### Band gap, density and volume per atom of crystals of space group P2_1/c that contain antimony

The band gap, density and volume per atom given here for 9 crystals of space group P2_1/c that contain antimony are results of r2SCAN calculations run in VASP 6.6.1. The mean atomic mass is given by the composition and needs no calculation.

```
crystal    band gap (eV)  mean atomic mass (u)  density (g/cm³)  volume per atom (Å³)
CsSb                 0.8                 127.3              4.4                 47.99
RuSb4                0.0                 117.6              7.7                 25.43
CoSb2                0.0                 100.8              8.4                 20.04
KSb                  0.9                  80.4              3.5                 38.65
NaSb                 0.7                  72.4              4.0                 29.74
Ba2Sb2O5             2.0                  66.5              6.2                 17.87
BiSbO4               2.0                  65.8              7.4                 14.73
Sb2O5                1.0                  46.2              6.7                 11.43
Na2TaSbO6            3.6                  44.5              6.4                 11.51
```

As a tendency, the mean atomic mass increases with the volume per atom. The tendency does not hold for KSb and RuSb4. Although KSb has a larger volume per atom, 38.65 Å³ against 25.43 Å³, its mean atomic mass of 80.4 u is lower than the 117.6 u of RuSb4. A similar exception appears for NaSb relative to CoSb2. Its volume per atom is larger (29.74 Å³ against 20.04 Å³), while its mean atomic mass is lower (72.4 u against 100.8 u). The 4 crystals that contain oxygen have a mean volume per atom of 13.88 Å³. The others have a mean volume per atom of 32.37 Å³.